This table lists the maximum atomic spin moments of 19 crystals that contain iron. The values were calculated with LDA+U in VASP 6.6.1. The atomic positions and cells were relaxed with PBE beforehand. The calculations did not produce the mean atomic mass. It was worked out from the formula.

<table>
<tr><th>crystal</th><th>mean atomic mass (u)</th><th>max. spin moment of an atom (μB)</th></tr>
<tr><td>AlFeBi2O6 (R3)</td><td>59.7</td><td>4.20</td></tr>
<tr><td>La2GaFeO6 (R-3)</td><td>49.9</td><td>4.30</td></tr>
<tr><td>AlFeBiAsO6 (R3)</td><td>46.3</td><td>4.26</td></tr>
<tr><td>AlFeAs2O6 (R3m)</td><td>32.9</td><td>4.24</td></tr>
<tr><td>Hf2FeCuO6 (R3)</td><td>57.2</td><td>4.32</td></tr>
<tr><td>La2FeCoO6 (P4/mmm)</td><td>48.9</td><td>4.11</td></tr>
<tr><td>FeAgC2O6 (R-3)</td><td>28.4</td><td>4.23</td></tr>
<tr><td>BiFeO3 (R3c)</td><td>62.6</td><td>4.22</td></tr>
<tr><td>FeO (rock salt)</td><td>35.9</td><td>3.79</td></tr>
<tr><td>La2AlFeO6 (P4/mmm)</td><td>45.7</td><td>4.30</td></tr>
<tr><td>MnFeS2O8 (Amm2)</td><td>25.2</td><td>4.65</td></tr>
<tr><td>MnFeS2O8 (C2/m)</td><td>25.2</td><td>4.65</td></tr>
<tr><td>La2FeBiO6 (R-3)</td><td>63.9</td><td>4.29</td></tr>
<tr><td>Fe3PO7 (R3m)</td><td>28.2</td><td>4.30</td></tr>
<tr><td>FeO (P4_2/mmc)</td><td>35.9</td><td>3.73</td></tr>
<tr><td>La2ScFeO6 (R-3)</td><td>47.5</td><td>4.32</td></tr>
<tr><td>La2TiFeO6 (P4/mmm)</td><td>47.8</td><td>3.98</td></tr>
<tr><td>FeSO4 (Cmcm)</td><td>25.3</td><td>3.80</td></tr>
<tr><td>Zr2FeCuO6 (R3)</td><td>39.8</td><td>4.31</td></tr>
</table>

In this table, the mean atomic mass and the maximum atomic spin moment are not clearly related.